## Crystals that contain platinum: Debye temperature and elastic constant C12

Calculations with SevenNet-l3i5 in SevenNet were carried out for 9 crystals that contain platinum, and the resulting Debye temperature and elastic constant C12 are tabulated below.

| crystal | structure | elastic Debye temperature (K) | C12 (GPa) |
|---|---|---|---|
| YGaPt2 | P6_3/mmc | 196 | 127 |
| PtSi5SnC5 | P3m1 | 519 | 128 |
| Mn3CoNiPt | P4mm | 327 | 140 |
| CoPtSi | half-Heusler | 254 | 152 |
| FeNi2Pt | P-6m2 | 333 | 159 |
| MnFeNi9Pt | P4mm | 410 | 172 |
| V6FePt | Pm-3 | 357 | 182 |
| CoNiPt2 | I-4m2 | 308 | 219 |
| PtW3 | Cu3Au type | 244 | 284 |

No systematic connection between the Debye temperature and the elastic constant C12 can be made out from the values listed. PtSi5SnC5 has the highest Debye temperature of the table, 519 K, and YGaPt2 the lowest, 196 K.